The table below lists the lattice parameter a, density and band gap of 6 crystals of space group Pnma that contain bromine, all calculated with PBE in VASP.

| crystal | a (Å) | density (g/cm³) | band gap (eV) |
|---|---|---|---|
| CsSrBr3 | 8.552 | 3.6 | 4.501 |
| BaBr2 | 8.363 | 4.6 | 4.417 |
| Zn2BrN | 6.276 | 5.0 | 1.964 |
| LaSeBr | 7.831 | 5.9 | 1.587 |
| TlPbBr3 | 9.528 | 6.0 | 2.722 |
| LaTeBr | 8.202 | 6.2 | 0.738 |

The density and the band gap broadly move in opposite directions here, with a higher density typically paired with a smaller band gap. One exception to this is TlPbBr3, which has a higher density than Zn2BrN (6.0 g/cm³ against 5.0 g/cm³), yet its band gap of 2.722 eV is larger than the 1.964 eV of Zn2BrN. LaTeBr shows the highest density in this set, 6.2 g/cm³, and CsSrBr3 the lowest, 3.6 g/cm³.

Measured band gaps are usually larger than those calculated with PBE.